**Calculated minimum direct gaps for crystals that contain oxygen**

This brief covers 13 crystals that contain oxygen. Their minimum direct gaps were calculated with PBEsol0, run in VASP 6.6.1. The crystal structures had been relaxed beforehand with PBE. The mean atomic mass is fixed by the formula and does not depend on the calculations.

```
crystal             minimum direct gap (eV)  mean atomic mass (u)
RbBiO2 (C2/c)                         3.840                    82
PbTiO3 (P4mm)                         4.532                    61
Ta3SbO10 (Amm2)                       5.476                    59
Ba2TiSnO6 (P4/mmm)                    4.783                    54
BaSrZr2O6 (P4/mmm)                    5.493                    50
TaVO5 (Cm)                            3.921                    45
HfTi2O6 (C222)                        6.154                    41
SnSiO4 (C2)                           5.361                    35
ScGaO3 (R3c)                          5.904                    33
SrCaTi2O6 (I4mm)                      4.240                    32
SnC2O6 (C222)                         4.722                    27
TiSiO4 (C2)                           6.231                    23
LiAlO2 (P3m1)                         4.249                    16
```

The minimum direct gap does not follow the mean atomic mass in any clear way here. The largest minimum direct gap belongs to TiSiO4 and the smallest minimum direct gap to RbBiO2. These results say nothing about whether every crystal listed can be made, and some of them exist only on paper.